## Computed density, volume per atom and minimum direct gap of selected crystals that contain sulfur

The density, volume per atom and minimum direct gap of 16 crystals that contain sulfur are given in the table below. None of these values is measured: each was calculated with PBE+D4 in CP2K 2026.2.

```
crystal,structure,density (g/cm³),volume per atom (Å³),minimum direct gap (eV)
Li2S,antifluorite,1.703,14.930,4.4
K3SbS4,I-43m,2.674,28.507,2.0
Zn3CdS4,Amm2,4.110,22.057,1.8
NaLi2Bi3S6,C2/m,5.398,21.949,1.4
GaS,R-3m,3.994,21.157,1.4
CdZnS2,R3m,4.502,22.309,1.3
Al4TeSeS2,R3m,3.268,24.046,1.1
CdS,zinc blende,4.689,25.579,1.1
Sr2SeSO2,Cc,4.057,21.712,1.1
Zn2CdSe2S,I-4m2,5.090,23.553,1.0
ZnCdSeS,Pmm2,5.026,23.855,0.9
Mg3ZnHg2S6,P3m1,4.317,23.460,0.9
Cd5Se2S3,R3m,5.071,26.726,0.6
Cd6Se5S,P3m1,5.357,28.453,0.6
In2SeS,P-6m2,5.105,27.702,0.4
As2Te2S,R3m,6.003,24.181,0.4
```

In most cases a higher density goes with a smaller minimum direct gap. NaLi2Bi3S6 goes against this. Its density is higher than that of Mg3ZnHg2S6 (5.398 g/cm³ against 4.317 g/cm³), yet its minimum direct gap is larger (1.4 eV against 0.9 eV).